**Calculated band gap and mean nearest-neighbour distance for crystals of space group P-4m2 that contain silicon**

This table holds the calculated band gap and mean nearest-neighbour distance of 10 crystals of space group P-4m2 that contain silicon. The calculations were done in the unnamed code at the PBEsol level.

```
crystal	band gap (eV)	mean nearest-neighbour distance (Å)
Si2GeC	0.00	2.0576
Ni2RuSi3	0.00	2.3213
Hf2CuAuSi4	0.00	2.6077
SiSn3	0.00	2.6764
ZrSiO4	2.07	1.8820
TiSi3O8	4.27	1.6311
Ti2Pt2SiGe	0.87	2.5383
HfSi3O8	4.78	1.6416
ZrSi3O8	4.76	1.6436
La2MnFeSi2	0.00	2.5716
```

The series TiSi3O8 4.27 eV, ZrSi3O8 4.76 eV, HfSi3O8 4.78 eV shows a steady rise in the band gap as the element moves down the group. The mean nearest-neighbour distance and the band gap tend to move in opposite directions: where the mean nearest-neighbour distance is larger, the band gap is usually smaller.

An exception: Ti2Pt2SiGe has a mean nearest-neighbour distance of 2.5383 Å and Si2GeC one of 2.0576 Å, so the mean nearest-neighbour distance of Ti2Pt2SiGe is larger. Even so, the band gap of Ti2Pt2SiGe (0.87 eV) is larger than that of Si2GeC (0.00 eV). The mean band gap is 3.97 eV for the 4 crystals that contain oxygen and 0.14 eV for all others.

With PBEsol, calculated band gaps tend to come out smaller than measured ones.